### Computed values: densities of states near the Fermi level of crystals that contain niobium

This table holds calculated densities of states near the Fermi level for 14 crystals that contain niobium. The method was WC, run in Elk 10.4.9. The geometries were not relaxed in these runs. They had been relaxed with PBEsol before. Mean atomic mass depends only on the formula. It is not a result of the calculations.

| crystal | mean atomic mass (u) | DOS within 0.2 eV of the Fermi level (states/eV per atom) |
|---|---|---|
| NbN (zinc blende) | 53.5 | 0.66 |
| HfNbO4 (P-4m2) | 55.9 | 0.65 |
| TaNbMo2 (P4/mmm) | 116.4 | 0.59 |
| NbVC (P3m1) | 52.0 | 0.59 |
| NbMo (CsCl type) | 94.4 | 0.56 |
| NbN (rock salt) | 53.5 | 0.48 |
| TiNbCN (P3m1) | 41.7 | 0.45 |
| Nb2CrSi6 (C222) | 45.1 | 0.41 |
| ZrNbN2 (P-6m2) | 53.0 | 0.38 |
| NbAlRu2 (P4/mmm) | 80.5 | 0.30 |
| HfNbC2 (P4/mmm) | 73.9 | 0.30 |
| NbAl3 (I4/mmm) | 43.5 | 0.13 |
| NbN (WC type) | 53.5 | 0.12 |
| NbWCN (Pmm2) | 75.7 | 0.12 |

The table shows no clear relation between the density of states near the Fermi level and the mean atomic mass.